**Minimum direct gaps of crystals of four elements**

Table lists 11 crystals of four elements with minimum direct gaps, calculated with r2SCAN+rVV10 in VASP 6.6.1. Crystal structures were relaxed with PBEsol before these calculations. Mean atomic mass: taken from the formula, not computed.

<table>
<tr><th>crystal</th><th>structure</th><th>mean atomic mass (u)</th><th>minimum direct gap (eV)</th></tr>
<tr><td>Ca2ZrTiO6</td><td>P4/mmm</td><td>31.52</td><td>2.394</td></tr>
<tr><td>K2HBrO</td><td>P2_1/m</td><td>35.02</td><td>4.213</td></tr>
<tr><td>YAl2InN4</td><td>P-42m</td><td>39.21</td><td>2.327</td></tr>
<tr><td>SrTi2SnO6</td><td>P4/mmm</td><td>39.81</td><td>1.877</td></tr>
<tr><td>Sr2ZrTiO6</td><td>P4/mmm</td><td>41.03</td><td>2.517</td></tr>
<tr><td>YScInN3</td><td>Imm2</td><td>48.45</td><td>1.948</td></tr>
<tr><td>Ba2ZrTiO6</td><td>P4/mmm</td><td>50.97</td><td>2.429</td></tr>
<tr><td>Al3Ga2InAs6</td><td>Cm</td><td>65.40</td><td>1.321</td></tr>
<tr><td>Rb2TlSbCl6</td><td>Fm-3m</td><td>70.98</td><td>1.425</td></tr>
<tr><td>Ba10P5Br4Cl</td><td>R-3m</td><td>94.16</td><td>1.329</td></tr>
<tr><td>SnPbTeS</td><td>R3m</td><td>121.39</td><td>0.235</td></tr>
</table>

Range of minimum direct gap: from 0.235 eV for SnPbTeS to 4.213 eV for K2HBrO. Where the minimum direct gap is larger, the mean atomic mass is mostly lower. Counterexample: minimum direct gap of Ba2ZrTiO6 is larger than that of SrTi2SnO6 (2.429 eV, 1.877 eV), yet the mean atomic mass of Ba2ZrTiO6 is higher (50.97 u, 39.81 u).